### Computed distance to the site's neighbours and change in volume per atom for a set of point defects in crystals that contain aluminium

In this example we consider 10 point defects in crystals that contain aluminium. For each of them the distance to the site's neighbours and change in volume per atom were calculated at the N12 level using VASP 6.6.1, and the results are collected in the following table.

```
crystal      crystal structure                      defect  mean distance to neighbours (Å)  change in volume (%)
AlPt2                     Pnma  Cd-doped, cell of 24 atoms                             2.77                 1.820
Al5InSb3As3               P3m1  Pb-doped, cell of 48 atoms                             2.75                 1.066
Ti2AlN                P6_3/mmc  Pb-doped, cell of 32 atoms                             2.68                 3.444
NbAlRu2                Heusler  Co-doped, cell of 32 atoms                             2.62                -0.715
TiAlCu2                Heusler  Nb-doped, cell of 32 atoms                             2.62                 0.188
LaAlO3                    R-3c  Lu-doped, cell of 40 atoms                             2.61                -0.783
AlPt                     P2_13  Co-doped, cell of 64 atoms                             2.54                -0.460
AlCu2BS4                   I-4  Sn-doped, cell of 32 atoms                             2.53                 3.065
Al4Ni3Rh                P4/mmm  Cu-doped, cell of 32 atoms                             2.49                 0.532
AlAgO2                P6_3/mmc  Ga-doped, cell of 32 atoms                             1.97                 1.238
```

We find no clear connection between change in volume per atom and distance to the site's neighbours among these crystals. Among these crystals, the change in volume per atom is largest for Pb-doped Ti2AlN and smallest for Lu-doped LaAlO3, with values of 3.444 % and -0.783 % respectively.